### Computed lattice parameter b and longitudinal speed of sound of selected crystals of space group I2_12_12_1

Below are the lattice parameter b and longitudinal speed of sound of 12 crystals of space group I2_12_12_1, each obtained from an r2SCAN calculation in VASP.

```
crystal   b (Å)  longitudinal speed of sound (km/s)
InAgTeSe   6.40                                3.32
MgGeSbAs   6.25                                4.38
CdSiSbAs   6.21                                4.33
AlGaBiAs   6.02                                4.19
SiSn       5.99                                5.13
AlGaSbAs   5.92                                4.94
MgGeAsP    5.89                                5.50
MgSiAsP    5.85                                6.34
CdSiAsP    5.84                                5.29
AlGaAsP    5.57                                6.14
SiGe       5.55                                6.56
SiC        4.48                               11.12
```

In most cases, the lattice parameter b is smaller where the longitudinal speed of sound is higher. MgGeSbAs has a higher longitudinal speed of sound than AlGaBiAs (4.38 km/s against 4.19 km/s). Its lattice parameter b is nevertheless larger: 6.25 Å against 6.02 Å.